Table contents: band gaps of 13 crystals that contain oxygen, from PBE0@PBE calculations performed with GPAW. Geometries were taken from a preceding PBE relaxation. Mean atomic mass is determined by the formula and was not computed.

```
crystal           structure  mean atomic mass (u)  band gap (eV)
HfWO5                Pmn2_1                    63           3.26
Mg2CdO3                  Cm                    35           3.55
GeO2                   Pbcn                    35           3.87
MgZnGe2O4                Pm                    37           3.89
Na4SnO4                 P-1                    31           4.39
KNaTa2O6             P4/mmm                    52           4.62
Al3Ga5O12                P1                    31           5.32
GeO2                    R32                    35           5.58
Ba4ZrHf2SnO12        I4/mmm                    65           6.26
ZrO2               P4_2/mnm                    41           6.27
LaClO                P4/nmm                    63           7.13
LuHO2                Pmn2_1                    52           7.16
Li2O           antifluorite                    10           7.30
```

The band gap ranges from 3.26 eV for HfWO5 to 7.30 eV for Li2O. Band gap varies independently of mean atomic mass across the listed crystals, as far as the table shows.